## Crystals with the Heusler structure: calculated lattice parameter a, Fermi velocity, maximum atomic spin moment and degree of spin polarisation near the Fermi level

We consider 11 crystals with the Heusler structure. Their lattice parameter a, Fermi velocity, maximum atomic spin moment and degree of spin polarisation near the Fermi level were calculated at the r2SCAN level with VASP and are listed in the table.

| crystal | a (Å) | mean Fermi velocity (×10⁵ m/s) | max. spin moment of an atom (μB) | degree of spin polarisation (%) |
|---|---|---|---|---|
| AlCo2Ru | 5.8249 | 6.8 | 1.70 | 23 |
| AlFeCo2 | 5.6558 | 6.3 | 2.90 | 39 |
| CoAu2Sn | 6.5568 | 5.3 | 2.08 | 50 |
| CdCo2Ge | 5.9779 | 4.5 | 0.96 | 33 |
| FeCoPt2 | 6.0704 | 4.2 | 3.34 | 60 |
| FeRu2Si | 5.8778 | 4.1 | 3.19 | 74 |
| FeNi2Sb | 5.9752 | 4.1 | 3.09 | 43 |
| FePd2Pt | 6.1824 | 3.4 | 3.50 | 37 |
| TiAlFe2 | 5.7926 | 2.1 | 0.78 | 91 |
| LiNdHg2 | 7.3260 | 2.1 | 3.19 | 55 |
| Dy2NiIr | 6.7554 | 1.0 | 4.77 | 87 |

The Fermi velocity and the degree of spin polarisation near the Fermi level broadly move in opposite directions: a higher Fermi velocity usually goes with a lower degree of spin polarisation near the Fermi level. Compared with FePd2Pt, CoAu2Sn has a higher Fermi velocity (5.3 ×10⁵ m/s versus 3.4 ×10⁵ m/s) but a degree of spin polarisation near the Fermi level that is higher (50 % versus 37 %), contrary to the general tendency. A mean Fermi velocity of 5.4 ×10⁵ m/s is found for the 5 crystals that contain cobalt, compared with 2.8 ×10⁵ m/s for the rest.